This table holds the calculated band gap and volume per atom of 15 crystals of space group R3m that contain sulfur. The calculations were done in CP2K at the PBE level.

| crystal | band gap (eV) | volume per atom (Å³) |
|---|---|---|
| KLaTeS | 1.6 | 34.382 |
| KLuTeS | 1.3 | 29.762 |
| InAuTeS | 0.0 | 29.626 |
| KScTeS | 0.8 | 27.795 |
| GeSnTeS | 0.5 | 27.471 |
| Mg2SeS | 2.4 | 25.543 |
| Zn2TeS | 0.2 | 24.936 |
| Zn3Cd2Se2S3 | 0.7 | 23.879 |
| CdZnS2 | 1.2 | 23.200 |
| InAuSeS | 0.0 | 21.546 |
| ZnS | 2.0 | 20.244 |
| Sc2CS | 0.8 | 20.004 |
| AgGaS2 | 0.5 | 19.710 |
| GaCuS2 | 0.2 | 18.035 |
| Ga2CS | 0.9 | 16.723 |

Looking at the volume per atom column, the values range from 16.723 Å³ for Ga2CS up to 34.382 Å³ for KLaTeS. There is no clear connection between the band gap and the volume per atom of these crystals. Among the entries, 3 crystals contain potassium. Their volume per atom averages 30.646 Å³, and that of the other crystals 22.576 Å³.

Measured band gaps are usually larger than those calculated with PBE. Keep in mind that volumes from PBE tend to be slightly larger than measured ones, which makes the densities slightly too low.